Here we compare band gap and formation energy for 7 crystals of space group Pnma. The values come from calculations with PBE, run in Quantum ESPRESSO. One column is different. The mean atomic mass comes from the formula, not from the calculations.

```
crystal  band gap (eV)  formation energy (eV/atom)  mean atomic mass (u)
TiSO5              2.2                       -2.04                  22.8
ZrSO5              3.8                       -2.23                  29.0
HfSO5              4.3                       -2.24                  41.5
NbMnP              0.0                       -0.86                  59.6
ReP3               0.2                       -0.35                  69.8
ZrAs2              0.0                       -0.86                  80.4
PdWSi              0.0                       -0.19                 106.1
```

- Here is a group series: TiSO5 2.2 eV, ZrSO5 3.8 eV, HfSO5 4.3 eV. The band gap increases from each crystal to the next.
- In most cases, the formation energy is lower when the band gap is larger. This is a tendency, not a law.
- Take ReP3 and NbMnP. ReP3 has the larger band gap, 0.2 eV against 0.0 eV. But its formation energy is higher, -0.35 eV/atom against -0.86 eV/atom.